## Results for crystals with the rock-salt structure: density and lattice parameter a

I ran BLYP calculations in the unnamed code for 11 crystals with the rock-salt structure, and the table gives the resulting density and lattice parameter a. I took the mean atomic mass directly from the formula, as it did not come out of the calculations.

| crystal | density (g/cm³) | mean atomic mass (u) | a (Å) |
|---|---|---|---|
| TlBr | 5.61 | 142.14 | 6.955 |
| LaBi | 7.37 | 173.94 | 6.792 |
| LaTe | 6.07 | 133.25 | 6.630 |
| LaSe | 5.99 | 108.94 | 6.227 |
| LaS | 5.28 | 85.48 | 5.993 |
| CaO | 3.22 | 28.04 | 4.871 |
| HfC | 12.18 | 95.25 | 4.701 |
| ZrN | 6.96 | 52.62 | 4.647 |
| TaC | 13.85 | 96.48 | 4.524 |
| TiC | 4.73 | 29.94 | 4.381 |
| MgO | 3.42 | 20.15 | 4.276 |

The smallest lattice parameter a belonged to MgO (4.276 Å) and the largest lattice parameter a to TlBr (6.955 Å). There was a general tendency for a higher mean atomic mass to go with a larger lattice parameter a. One exception was TaC: its mean atomic mass was higher than that of CaO (96.48 u against 28.04 u), yet its lattice parameter a was smaller (4.524 Å against 4.871 Å). Taking only the 4 crystals that contain lanthanum, I got a mean lattice parameter a of 6.410 Å. The others gave a mean of 4.908 Å. Down one group, the lattice parameter a increased at each step, as the series LaS 5.993 Å, LaSe 6.227 Å, LaTe 6.630 Å showed. As is usual for BLYP, the volumes were probably slightly too large and the densities correspondingly slightly too low.